**Volumes per atom of crystals of space group P6_3mc**

We ran PBE calculations in VASP on 8 crystals of space group P6_3mc, and the table shows the resulting volumes per atom. The mean atomic mass is included for reference and is fixed by the formula, not by any calculation.

```
crystal   volume per atom (Å³)  mean atomic mass (u)
Si2GeC3                  11.05                    27
GaN                      11.76                    42
ZnO                      12.28                    41
BeMo                     12.28                    52
ZnBe3Se                  21.56                    34
Cd3Te2Se                 34.10                   112
BiAs                     34.73                   142
Te                       48.08                   128
```

Sorting the table by volume per atom shows the mean atomic mass mostly rising with it, so crystals with a larger volume per atom usually have a higher mean atomic mass. ZnBe3Se and GaN break the pattern: ZnBe3Se has the larger volume per atom of the two (21.56 Å³ versus 11.76 Å³), and still its mean atomic mass (34 u) is lower than that of GaN (42 u). The largest volume per atom in the table belongs to Te (48.08 Å³), and the smallest to Si2GeC3 (11.05 Å³).